Below are the change in volume per atom and gap between filled and empty levels of 11 phosphorus-doped crystals, all calculated with HSE06 in the unnamed code.

| crystal | crystal structure | defect | change in volume (%) | gap between filled and empty levels (eV) |
|---|---|---|---|---|
| NbInO4 | P2/c | P-doped, cell of 24 atoms | 9.2 | 2.048 |
| Ga4GeO8 | C2/m | P-doped, cell of 39 atoms | 2.4 | 2.020 |
| CaTa4O11 | P6_322 | P-doped, cell of 32 atoms | 1.9 | 1.994 |
| MgMoO4 | C2/m | P-doped, cell of 48 atoms | 5.0 | 1.589 |
| Sr3Ti2O7 | I4/mmm | P-doped, cell of 48 atoms | 3.7 | 1.498 |
| GdTaO4 | C2/c | P-doped, cell of 24 atoms | 4.8 | 1.438 |
| ZnTe | wurtzite | P-doped, cell of 36 atoms | 1.1 | 1.060 |
| Zn3N2 | Ia-3 | P-doped, cell of 40 atoms | 3.5 | 0.831 |
| ZnIn2SnAs4 | I-42m | P-doped, cell of 32 atoms | -0.7 | 0.564 |
| ZnHg3Se2S2 | Pmm2 | P-doped, cell of 32 atoms | -0.2 | 0.000 |
| AgInTe2 | I-42d | P-doped, cell of 32 atoms | -2.4 | 0.000 |

P-doped NbInO4 has the largest change in volume per atom in the table, at 9.2 %, and P-doped AgInTe2 the smallest, at -2.4 %. Broadly speaking, a crystal with a larger change in volume per atom also has a larger gap between filled and empty levels, but the pattern is not strict.

Against this, P-doped GdTaO4 has a larger change in volume per atom than P-doped Ga4GeO8 (4.8 % against 2.4 %), while its gap between filled and empty levels is smaller: 1.438 eV against 2.020 eV. A mean change in volume per atom of 4.5 % holds for the 6 crystals that contain oxygen, compared with 0.3 % for the others.